Crystals that contain copper: density and volume per atom

For 13 crystals that contain copper, the density and volume per atom below were calculated with PBE in VASP. Mean atomic masses are taken from the formula and were not calculated.

```
crystal       structure  density (g/cm³)  mean atomic mass (u)  volume per atom (Å³)
Al5Cu3           P4/mmm             4.67                    41                  14.5
Sc3Cu            I4/mmm             3.94                    50                  20.9
CuH3             P4/mmm             5.20                    17                   5.3
CuAg4Au7            P-1            14.81                   156                  17.5
CuP           rock salt             5.51                    47                  14.2
Cu3Ag2RhIr6          P1            15.93                   139                  14.4
Ba2Cu            P6/mmm             5.25                   113                  35.6
CuSb5               P-1             6.54                   112                  28.4
CuP3         Cu3Au type             4.54                    39                  14.3
CuH3              Im-3m             4.60                    17                   6.0
LiCu             P4/mmm             4.53                    35                  12.9
Sc2Cu3            Pm-3m             4.55                    56                  20.5
CuAgS2             P3m1             4.86                    59                  20.1
```

Where the volume per atom is larger, the mean atomic mass is mostly higher as well. Sc3Cu runs against this: its volume per atom is larger than that of Cu3Ag2RhIr6 (20.9 Å³ against 14.4 Å³), but its mean atomic mass is lower (50 u against 139 u).

The tendency also fails for CuSb5 and CuAg4Au7. Although the volume per atom of CuSb5 is larger (28.4 Å³ against 17.5 Å³), its mean atomic mass is lower (112 u against 156 u for CuAg4Au7). The largest volume per atom belongs to Ba2Cu, the smallest to CuH3 (P4/mmm).